Maximum atomic spin moment, density of states near the Fermi level and degree of spin polarisation near the Fermi level of crystals that contain platinum

The 8 crystals that contain platinum in the table are listed with their maximum atomic spin moment, density of states near the Fermi level and degree of spin polarisation near the Fermi level. These were obtained from calculations with SCAN in VASP. The structures used here are those relaxed with PBEsol. Unlike the other columns, the mean atomic mass is fixed by the chemical formula.

```
crystal,mean atomic mass (u),max. spin moment of an atom (μB),DOS within 0.2 eV of the Fermi level (states/eV per atom),degree of spin polarisation (%)
CoNiPt2 (R-3m),127,2.04,0.976,67
Fe2Ni2AuPt3 (Pmm2),126,3.44,0.636,61
FePt (WC type),125,3.06,0.827,59
Co3Cu2Pt (Cmmm),83,1.99,0.584,54
Cr2Pt2SnSb (R3m),122,3.47,0.809,36
Fe2PtRhB4 (Pm),57,1.42,0.357,30
Co2Pt2SnSb (R3m),125,2.10,0.442,18
MnFe2PtB4 (Pm),51,2.18,0.479,16
```

The highest density of states near the Fermi level belongs to CoNiPt2 (0.976 states/eV per atom), the lowest density of states near the Fermi level to Fe2PtRhB4 (0.357 states/eV per atom). In most cases, a crystal whose density of states near the Fermi level is higher also has a higher degree of spin polarisation near the Fermi level. Compare MnFe2PtB4 with Fe2PtRhB4: the density of states near the Fermi level is 0.479 states/eV per atom and 0.357 states/eV per atom, so MnFe2PtB4 has the higher density of states near the Fermi level. The degree of spin polarisation near the Fermi level of MnFe2PtB4 (16 %) is nevertheless lower than that of Fe2PtRhB4 (30 %).